Lattice parameter a, formation energy and minimum direct gap of crystals of space group R3m that contain arsenic

What follows is a table of lattice parameter a, formation energy and minimum direct gap for 9 crystals of space group R3m that contain arsenic, computed with LAK in VASP. The mean atomic mass column did not need any calculation, since it comes straight from the chemical formula.

| crystal | a (Å) | formation energy (eV/atom) | minimum direct gap (eV) | mean atomic mass (u) |
|---|---|---|---|---|
| AlIn4As5 | 4.325 | -0.46 | 0.6 | 86.1 |
| AlInSbAs | 4.414 | -0.38 | 0.5 | 84.6 |
| InBSbAs | 4.065 | 0.10 | 0.3 | 80.6 |
| NaAsSe2 | 3.946 | -0.47 | 1.6 | 64.0 |
| Ga2AsP | 3.988 | -0.52 | 1.6 | 61.3 |
| GaBAs2 | 3.744 | -0.05 | 0.7 | 57.6 |
| CuSiAsS | 3.821 | -0.39 | 0.7 | 49.7 |
| Al2AsP | 3.969 | -0.66 | 3.0 | 40.0 |
| AlBAsN | 3.270 | -0.63 | 1.4 | 31.7 |

The formation energy and the minimum direct gap mostly move in opposite directions here, with a higher formation energy usually meaning a smaller minimum direct gap. An example that does not fit is NaAsSe2, whose formation energy of -0.47 eV/atom is higher than the -0.63 eV/atom of AlBAsN, while its minimum direct gap, at 1.6 eV, is larger than the 1.4 eV of AlBAsN. If you separate out the 3 crystals that contain indium, their mean minimum direct gap is 0.5 eV, compared with 1.5 eV for the rest. Of the crystals in the table, Al2AsP has the largest minimum direct gap (3.0 eV) and InBSbAs the smallest minimum direct gap (0.3 eV).